### Computed formation energy, minimum direct gap and maximum atomic spin moment across crystals of space group R3

This table covers 11 crystals of space group R3. Their formation energy, minimum direct gap and maximum atomic spin moment come from PBEsol calculations run in GPAW 26.7.0. No calculation enters the mean atomic mass, which the formula alone fixes.

| crystal | formation energy (eV/atom) | minimum direct gap (eV) | mean atomic mass (u) | max. spin moment of an atom (μB) |
|---|---|---|---|---|
| AlFe2SbO6 | −1.603 | 0.153 | 35.64 | 3.57 |
| BaFe2SnO6 | −1.678 | 0.474 | 46.37 | 3.65 |
| TiFe2PbO6 | −1.719 | 0.781 | 46.28 | 3.63 |
| HfFe2PbO6 | −1.828 | 0.886 | 59.34 | 3.67 |
| ZrMn2GeO6 | −2.030 | 1.392 | 36.97 | 4.22 |
| ZrMn2SnO6 | −2.033 | 1.046 | 41.58 | 4.22 |
| BaTiFe2O6 | −2.098 | 0.751 | 39.29 | 3.60 |
| LaAlFe2O6 | −2.202 | 0.628 | 37.36 | 3.56 |
| BaHfFe2O6 | −2.212 | 0.933 | 52.35 | 3.65 |
| BaZrFe2O6 | −2.215 | 0.945 | 43.62 | 3.63 |
| ScAlFe2O6 | −2.264 | 0.736 | 27.96 | 3.58 |

The minimum direct gap ranges from 0.153 eV for AlFe2SbO6 to 1.392 eV for ZrMn2GeO6. Where the minimum direct gap is larger, the maximum atomic spin moment is usually larger too. The tendency fails for BaTiFe2O6 and BaFe2SnO6. Although BaTiFe2O6 has the larger minimum direct gap, 0.751 eV against 0.474 eV, its maximum atomic spin moment of 3.60 μB is smaller than the 3.65 μB of BaFe2SnO6. Replacing one element by the next heavier one in its group does not shift the minimum direct gap steadily: BaTiFe2O6 0.751 eV, BaZrFe2O6 0.945 eV, BaHfFe2O6 0.933 eV.